For this exercise, the ionisation energy, electron affinity and minimum direct gap of 10 films that contain indium were calculated with PBE+D3(BJ), using CP2K 2026.2, and collected in the table below. The calculations started from structures that had been relaxed with PBE.

| crystal | crystal structure | film | ionisation energy (eV) | electron affinity (eV) | minimum direct gap (eV) |
|---|---|---|---|---|---|
| AlIn2As3(11-20) | P3m1 | 6.4 Å | 4.99 | 4.4 | 0.766 |
| GaInAsN(11-20) | R3m | 3.7 Å | 5.19 | 3.9 | 1.500 |
| GaInO3(0001) | R-3 | 19.1 Å | 6.21 | 4.7 | 1.514 |
| GaInAs2(11-20) | P3m1 | 6.3 Å | 5.11 | 4.2 | 1.265 |
| Ga2InSb3(010) | Imm2 | 20.2 Å | 4.44 | 4.2 | 0.250 |
| AlInAsP(11-20) | R3m | 6.2 Å | 5.27 | 4.7 | 0.531 |
| Ga4InSb2As3(010) | Imm2 | 8.5 Å | 4.50 | 4.1 | 0.361 |
| GaInN2(100) | Pmn2_1 | 8.5 Å | 5.48 | 4.7 | 0.736 |
| GaIn2SbAs2(11-20) | P3m1 | 8.8 Å | 4.76 | 4.0 | 0.786 |
| AlInO3(11-20) | R3c | 7.8 Å | 6.66 | 5.0 | 1.667 |

Crystals with a larger electron affinity mostly had a higher ionisation energy as well, though the tendency was not strict. Comparing Ga2InSb3(010) with GaInAsN(11-20) gave a counterexample. The electron affinity of Ga2InSb3(010), 4.2 eV, was larger than that of GaInAsN(11-20), 3.9 eV, whereas its ionisation energy, 4.44 eV, was lower than the 5.19 eV found for GaInAsN(11-20). Averaged over the 3 crystals that contain antimony, the ionisation energy was 4.57 eV. The remaining crystals averaged 5.56 eV.